SIESTA calculations with optB88-vdW provided the band gap, lattice parameter a and density of the 11 crystals of space group Pmm2 that contain oxygen in the table. Some of the crystals considered exist only on paper, and calculations of this type do not show whether all of them can be produced.

| crystal | band gap (eV) | a (Å) | density (g/cm³) |
|---|---|---|---|
| HfTiPb2O6 | 2.5 | 4.07 | 8.90 |
| ZrHfPb2O6 | 2.3 | 4.15 | 8.84 |
| Ta2O5 | 1.9 | 3.85 | 8.29 |
| CoBiSO2 | 0.0 | 3.61 | 7.25 |
| KLaHfTiO6 | 2.2 | 4.02 | 6.32 |
| ZrHfGe2O6 | 1.5 | 4.06 | 6.00 |
| CaZnCu4O6 | 0.0 | 4.05 | 5.61 |
| Ni2SI2O | 0.0 | 3.59 | 5.52 |
| KLaTi2O6 | 1.9 | 3.92 | 5.07 |
| Ni2SBr2O | 0.0 | 3.33 | 4.91 |
| Ni2SCl2O | 0.0 | 3.19 | 3.98 |

The lattice parameter a ranges from 3.19 Å for Ni2SCl2O to 4.15 Å for ZrHfPb2O6. Where the band gap is larger, the lattice parameter a is mostly larger too. Ta2O5 departs from this tendency: its band gap is larger than that of CaZnCu4O6 (1.9 eV against 0.0 eV), yet its lattice parameter a is smaller (3.85 Å against 4.05 Å). For Ni2SCl2O 3.19 Å, Ni2SBr2O 3.33 Å, Ni2SI2O 3.59 Å, which differ only in one element taken from successive periods of the same group, the lattice parameter a increases steadily.